### Surface energy, ionisation energy, mean nearest-neighbour distance and minimum direct gap for a set of films that contain oxygen

Below are the surface energy, ionisation energy, mean nearest-neighbour distance and minimum direct gap of 9 films that contain oxygen. The values come from PBEsol+D3(BJ) calculations done in SIESTA 5.4.2, not from measurement.

```
crystal       crystal structure    film  surface energy (J/m²)  ionisation energy (eV)  mean nearest-neighbour distance (Å)  minimum direct gap (eV)
Mg4ZnO5(001)               Immm  22.1 Å                    3.1                     4.3                                2.075                     1.90
MgO(110)              rock salt   7.5 Å                    3.1                     4.3                                2.045                     1.90
MgZnO2(110)              P4/mmm  12.7 Å                    1.6                     4.4                                2.103                     2.92
ZnCdO2(100)              Pmn2_1   5.1 Å                    1.4                     5.6                                1.990                     1.13
ZnO(10-10)             wurtzite   8.4 Å                    1.6                     5.8                                1.902                     1.25
LuOF(0001)                 R-3m  12.4 Å                    1.6                     6.5                                2.245                     4.78
KClO3(010)               P2_1/m   8.4 Å                    0.4                     6.7                                1.751                     4.58
In2O3(0001)                R-3c   7.2 Å                    1.5                     7.3                                2.082                     1.73
Si3GeO8(010)               Cmmm   9.1 Å                    1.9                     7.5                                1.757                     1.95
```

The largest minimum direct gap belongs to LuOF(0001), at 4.78 eV. The smallest belongs to ZnCdO2(100), at 1.13 eV. The minimum direct gap does not follow the mean nearest-neighbour distance in any clear way in this set. For the 4 entries that contain zinc, the minimum direct gap averages 1.80 eV. The remaining entries average 2.99 eV.